Crystals that contain tin: mean nearest-neighbour distance and density

Calculations with PET-OMat-S, carried out in UPET 0.3.1, yielded the mean nearest-neighbour distance and density of the 11 crystals that contain tin shown in the table. The mean atomic mass is not a result of the calculations but follows from the chemical formula.

\begin{tabular}{lrrrr}
\hline
crystal & structure & mean atomic mass (u) & mean nearest-neighbour distance (Å) & density (g/cm³) \\
\hline
BaSnO3 & R-3 & 60.8 & 2.208 & 6.0 \\
Si3Ge4Sn & Amm2 & 61.7 & 2.451 & 4.3 \\
W2GeSnO10 & Pm & 51.4 & 1.875 & 4.6 \\
SiSn & Fmmm & 73.4 & 2.537 & 4.2 \\
SnPb4Te4Se & R3m & 153.7 & 3.177 & 7.5 \\
Cu2SnAsP & P4mm & 70.3 & 2.525 & 5.8 \\
Si4Ge6SnPb & P1 & 72.8 & 2.455 & 4.9 \\
Ge2SnO6 & C222 & 40.0 & 1.773 & 3.6 \\
Sn2Pb3Se5 & C2/m & 125.4 & 3.055 & 7.1 \\
Si3Ge2Sn2PbC4 & P1 & 60.2 & 2.071 & 5.8 \\
V3Fe3Sn2 & P-6m2 & 69.7 & 2.550 & 7.9 \\
\hline
\end{tabular}

The mean nearest-neighbour distance ranges from 1.773 Å for Ge2SnO6 to 3.177 Å for SnPb4Te4Se. A larger mean nearest-neighbour distance is in general accompanied by a higher mean atomic mass. An exception is formed by V3Fe3Sn2 and Si4Ge6SnPb: V3Fe3Sn2 has the larger mean nearest-neighbour distance (2.550 Å against 2.455 Å), yet its mean atomic mass is lower (69.7 u against 72.8 u).